Calculated formation energy and mean nearest-neighbour distance of crystals of space group P4/mmm

Using SIESTA with vdW-DF-C09, the formation energy and mean nearest-neighbour distance were computed for 14 crystals of space group P4/mmm. The table below summarises the results. Unlike the other columns, the mean atomic mass was taken from the formula rather than calculated.

| crystal | formation energy (eV/atom) | mean atomic mass (u) | mean nearest-neighbour distance (Å) |
|---|---|---|---|
| Sc3TiAl2O9 | -3.1622 | 25.4 | 1.960 |
| BaTiAl2O6 | -2.9183 | 33.5 | 1.989 |
| TiAl2Bi3O9 | -2.3197 | 58.2 | 2.053 |
| Ca2TiSnO6 | -2.8715 | 34.3 | 2.111 |
| Sc2SnPbO6 | -1.3880 | 51.2 | 2.199 |
| Sr2HfPbO6 | -2.8182 | 65.7 | 2.239 |
| Ba2SnPbO6 | -2.1888 | 69.7 | 2.273 |
| La2SnPbO6 | -2.0309 | 70.0 | 2.277 |
| LaCoNiGe2 | -0.6345 | 80.4 | 2.531 |
| Al2Pt | -0.5331 | 83.0 | 2.590 |
| TaAlRu2 | -0.6427 | 102.5 | 2.658 |
| InNiAu2 | -0.0486 | 141.9 | 2.850 |
| Ga2InCu | 0.1422 | 79.5 | 2.905 |
| LiBi | -0.4060 | 108.0 | 3.166 |

Crystals with a larger mean nearest-neighbour distance tended to have a higher mean atomic mass as well. One exception was Ga2InCu, whose mean nearest-neighbour distance of 2.905 Å was larger than the 2.590 Å of Al2Pt, while its mean atomic mass, 79.5 u, was lower than that of Al2Pt, 83.0 u. The largest mean nearest-neighbour distance in the table was that of LiBi (3.166 Å), and the smallest was that of Sc3TiAl2O9 (1.960 Å).